### Calculated band gap and mean nearest-neighbour distance for sheets that contain tin

This table reports the band gap and mean nearest-neighbour distance of 8 sheets that contain tin, calculated with PBEsol using VASP.

```
crystal     band gap (eV)  mean nearest-neighbour distance (Å)
Ga2SnTe4              0.0                               2.8446
ZrSnTeSe3             0.0                               2.6913
Sn3TeSe3S2            0.5                               2.6600
GeSn3Se4              0.9                               2.6420
ZrTiSnSe6             0.0                               2.5919
Ge3SnSe4              1.0                               2.5492
SrSn3O4               1.7                               2.1781
CaSn3O4               1.9                               2.1695
```

A mean band gap of 0.2 eV is found for the 3 entries that contain tellurium, while the remaining entries give 1.1 eV. Crystals with a larger band gap tend to have a smaller mean nearest-neighbour distance. Compared with ZrTiSnSe6, Sn3TeSe3S2 has a larger band gap (0.5 eV vs. 0.0 eV) and still a larger mean nearest-neighbour distance (2.6600 Å vs. 2.5919 Å), contrary to the trend.